## Computed density, heat capacity at 300 K, entropy at 298 K and Debye temperature for crystals of space group I4/mmm

The density, heat capacity at 300 K, entropy at 298 K and Debye temperature shown here for 7 crystals of space group I4/mmm come from PET-OMAD-S calculations run in UPET.

| crystal | density (g/cm³) | isobaric heat capacity at 300 K (J/(K·mol of atoms)) | entropy at 298 K (J/(K·mol of atoms)) | elastic Debye temperature (K) |
|---|---|---|---|---|
| SrAg2Si2 | 6.114 | 23.97 | 35 | 331.32 |
| TiH2 | 3.973 | 9.38 | 9 | 383.66 |
| YCo2Si2 | 6.154 | 21.79 | 23 | 547.08 |
| BaZn2Si2 | 5.436 | 24.28 | 34 | 350.29 |
| HfTi2N3 | 8.654 | 19.15 | 18 | 643.86 |
| CaFe2As2 | 6.337 | 23.25 | 28 | 411.23 |
| BaZn2P2 | 5.343 | 24.04 | 35 | 304.66 |

The highest density in the table belongs to HfTi2N3, at 8.654 g/cm³, and the lowest density belongs to TiH2, at 3.973 g/cm³. On the whole, a higher Debye temperature goes along with a higher density in this table. TiH2 doesn't follow this tendency: its Debye temperature is higher than that of SrAg2Si2 (383.66 K against 331.32 K), yet its density is lower (3.973 g/cm³ against 6.114 g/cm³).